The table below covers 21 point defects in crystals that contain tellurium. The substitution energy and distance to the site's neighbours in it were calculated with SevenNet-0, using SevenNet.

| crystal | crystal structure | defect | substitution energy (eV) | mean distance to neighbours (Å) |
|---|---|---|---|---|
| WTe2 | – | Re-doped, sheet, cell of 36 atoms | -0.015 | 2.6757 |
| InCuTeS | R3m | Pt-doped, cell of 28 atoms | -0.213 | 2.5441 |
| Zn3CdHg4Te8 | R3m | Ga-doped, cell of 48 atoms | -0.422 | 2.7061 |
| Zr3TiTe8 | – | As-doped, sheet, cell of 36 atoms | 0.529 | 2.6237 |
| CrGeTe3 | – | Sb-doped, sheet, cell of 30 atoms | 0.182 | 2.8588 |
| PbTe | rock salt | Ag-doped, cell of 32 atoms | 0.939 | 3.1788 |
| HgCdTe2 | R3m | In-doped, cell of 28 atoms | -0.443 | 2.8841 |
| ZnCdTeSe | R3m | In-doped, cell of 28 atoms | 0.127 | 2.7393 |
| Bi3SbTe3Se3 | – | As-doped, sheet, cell of 20 atoms | 1.016 | 2.8584 |
| PbSb2Te4 | – | In-doped, sheet, cell of 28 atoms | 0.079 | 3.1172 |
| In2SnTe | I-42d | Bi-doped, cell of 32 atoms | -0.026 | 2.9523 |
| ZnTe | zinc blende | As-doped, cell of 32 atoms | 0.856 | 2.4459 |
| Rb2Te | antifluorite | Se-doped, cell of 24 atoms | 0.008 | 3.5944 |
| BiSbTe2Se | – | Pb-doped, sheet, cell of 20 atoms | -0.048 | 3.1598 |
| GaInHgTe4 | I-4 | Ge-doped, cell of 35 atoms | 0.733 | 2.7238 |
| AgBiTe2 | R-3m | I-doped, cell of 28 atoms | -0.294 | 3.2730 |
| Ga2Te5 | I4/m | Ge-doped, cell of 28 atoms | 0.566 | 2.6875 |
| Mg5Te3Se2 | R-3m | In-doped, cell of 30 atoms | 1.432 | 3.0234 |
| Bi4Te3S3 | – | As-doped, sheet, cell of 20 atoms | 0.826 | 2.8470 |
| PdTe2 | CdI2 type | Br-doped, cell of 27 atoms | -0.148 | 3.0326 |
| InTe | rock salt | Fe-doped, cell of 32 atoms | 1.267 | 2.6579 |

For substitution energy and distance to the site's neighbours, there's no clear pattern across the table. Take the 3 crystals that contain cadmium. Their mean substitution energy is -0.246 eV. For the remaining crystals it's 0.427 eV. For substitution energy, the two ends are In-doped Mg5Te3Se2 at 1.432 eV and In-doped HgCdTe2 at -0.443 eV. These are neutral defects. Their energies are given for exchanging atoms with the pure elements.